Sheets that contain tantalum and their work function and layer spacing

The table below covers 15 sheets that contain tantalum. The work function and layer spacing in it were calculated with r2SCAN+D3(BJ), using VASP.

| crystal | form | work function (eV) | layer spacing (Å) |
|---|---|---|---|
| TaSn3Se8 | 2 layers | 5.6 | 6.2018 |
| TaMoSe2S2 | 2 layers | 5.6 | 6.1390 |
| TaMoS4 | 2 layers | 6.1 | 6.1046 |
| TaIrTe4 | 2 layers | 4.5 | 6.7583 |
| HfTaTe2S2 | 3 layers | 4.7 | 6.5247 |
| TaSnS4 | 2 layers | 5.5 | 5.8066 |
| TaMoSe4 | 2 layers | 5.6 | 6.3979 |
| TaPtTe5 | 2 layers | 4.8 | 6.7677 |
| TaWS4 | 2 layers | 6.0 | 6.0863 |
| HfTaTe4 | 4 layers | 4.6 | 6.7900 |
| TaNbPdS6 | 2 layers | 5.7 | 5.8566 |
| Ta2PdSe6 | 2 layers | 5.2 | 6.2328 |
| TaTe2 | 2 layers | 4.9 | 6.7812 |
| TaWMo2S8 | 2 layers | 5.9 | 6.0706 |
| TaS2 | parallel, S over a deeper S | 5.1 | 5.9319 |

Among these crystals, HfTaTe4 has the largest layer spacing, 6.7900 Å, while TaSnS4 has the smallest, 5.8066 Å. If you sort by layer spacing, the work function mostly goes down, so a larger layer spacing tends to come with a smaller work function. Not every crystal fits, though. TaMoS4 has a layer spacing of 6.1046 Å against 5.8066 Å for TaSnS4, but its work function, at 6.1 eV, is larger than the 5.5 eV of TaSnS4. Another case of the same kind is TaSn3Se8 next to TaS2. Here TaSn3Se8 sits at 6.2018 Å in layer spacing and TaS2 at 5.9319 Å, so TaSn3Se8 is the one whose layer spacing is larger. Even so, TaSn3Se8 has a work function of 5.6 eV, which is larger than the 5.1 eV of TaS2. For the layer spacing, the 5 crystals that contain tellurium give a mean of 6.7244 Å, and all the others a mean of 6.0828 Å.